Table of computed mean nearest-neighbour distance, density and formation energy for crystals that contain iodine

Calculations with PBE+D3(BJ) in GPAW provided the mean nearest-neighbour distance, density and formation energy of the 9 crystals that contain iodine collected in the following table.

```
crystal             mean nearest-neighbour distance (Å)  density (g/cm³)  formation energy (eV/atom)
Bi2I5Br (Cm)                                      3.022             5.68                       −0.83
CrI2 (Cmc2_1)                                     2.746             5.40                       −0.61
GaCuI3Br (Cm)                                     2.688             5.57                       −0.60
CuSbI2Cl2 (P3m1)                                  2.804             5.07                       −0.40
InAgI2Br2 (P2/m)                                  2.801             5.48                       −0.76
OsI2Cl2 (Cmmm)                                    2.459             6.61                       −0.40
MgCdI4 (P2_1/m)                                   2.763             4.49                       −1.08
AuTeI (P2_1/c)                                    2.686             7.86                       −0.22
CuIrAs2I2 (P2_1/c)                                2.550             8.51                       −0.01
```

As a rule, though with some deviations, the crystals whose formation energy is higher are also those whose density is higher. A counterexample is provided by CuSbI2Cl2 and Bi2I5Br. With a formation energy of −0.40 eV/atom, CuSbI2Cl2 exceeds the −0.83 eV/atom of Bi2I5Br in this respect, yet its density is lower: 5.07 g/cm³, as opposed to 5.68 g/cm³ for Bi2I5Br. A comparison of averages gives a mean formation energy of −0.34 eV/atom for the 3 crystals that contain copper, against −0.65 eV/atom for all other entries.